## Computed density and volume per atom of crystals that contain nitrogen

The density and volume per atom in the following table were computed in UPET 0.3.1 with PET-MAD-S 1.6, for 7 crystals that contain nitrogen. Unlike the other columns, the mean atomic mass was not calculated but taken from the formula.

| crystal | structure | density (g/cm³) | mean atomic mass (u) | volume per atom (Å³) |
|---|---|---|---|---|
| Ag3SeNO3 | R3c | 6.492 | 58 | 14.854 |
| ZrPN3 | Amm2 | 3.741 | 33 | 14.579 |
| GaIn3N4 | Cm | 6.753 | 59 | 14.452 |
| ZnSnN2 | P-6m2 | 6.890 | 53 | 12.780 |
| Zr3Si3N8 | R-3m | 5.041 | 34 | 11.059 |
| Si3Ge3N8 | Imm2 | 5.449 | 30 | 9.016 |
| VN | P4/nmm | 6.254 | 32 | 8.622 |

The volume per atom ranges from 8.622 Å³ for VN to 14.854 Å³ for Ag3SeNO3. There is a general tendency for the mean atomic mass and the volume per atom to rise together, though not in every case. ZnSnN2 and ZrPN3 go against this. The mean atomic mass of ZnSnN2 is higher (53 u against 33 u), but its volume per atom is smaller than that of ZrPN3 (12.780 Å³ against 14.579 Å³).